# Point defects in crystals that contain chromium and their calculated maximum shift of a host atom and gap between filled and empty levels

Calculations with PBEsol in GPAW 26.7.0 give the maximum shift of a host atom and gap between filled and empty levels listed below for 9 point defects in crystals that contain chromium.

<table>
<tr><th>crystal</th><th>crystal structure</th><th>defect</th><th>max. shift of a host atom (Å)</th><th>gap between filled and empty levels (eV)</th></tr>
<tr><td>CrClO</td><td>–</td><td>Cl vacancy, sheet, cell of 23 atoms</td><td>0.09</td><td>0.606</td></tr>
<tr><td>Cr3AlCl4O4</td><td>–</td><td>O vacancy (next to 4 Cr), sheet, cell of 23 atoms</td><td>0.08</td><td>0.524</td></tr>
<tr><td>CaCrF4</td><td>I4/mcm</td><td>Cr vacancy, cell of 23 atoms</td><td>0.93</td><td>0.318</td></tr>
<tr><td>NaCrS2</td><td>R-3m</td><td>S vacancy, cell of 27 atoms</td><td>0.04</td><td>0.230</td></tr>
<tr><td>CrSiTe3</td><td>–</td><td>Cr-on-Si antisite, sheet, cell of 30 atoms</td><td>0.57</td><td>0.200</td></tr>
<tr><td>Cr2WSi6</td><td>C222</td><td>Cr-on-W antisite, cell of 36 atoms</td><td>0.06</td><td>0.172</td></tr>
<tr><td>Cr2MoSi6</td><td>C222</td><td>Cr vacancy, cell of 35 atoms</td><td>0.08</td><td>0.000</td></tr>
<tr><td>CrSi2</td><td>P6_222</td><td>Si-on-Cr antisite, cell of 27 atoms</td><td>0.20</td><td>0.000</td></tr>
<tr><td>CrGeTe3</td><td>–</td><td>Te-on-Cr antisite, sheet, cell of 30 atoms</td><td>0.27</td><td>0.000</td></tr>
</table>

Separating the 4 crystals that contain silicon from the rest gives a mean gap between filled and empty levels of 0.093 eV for the former and 0.336 eV for the latter. Knowing the maximum shift of a host atom of a crystal in this table gives no clear indication of its gap between filled and empty levels.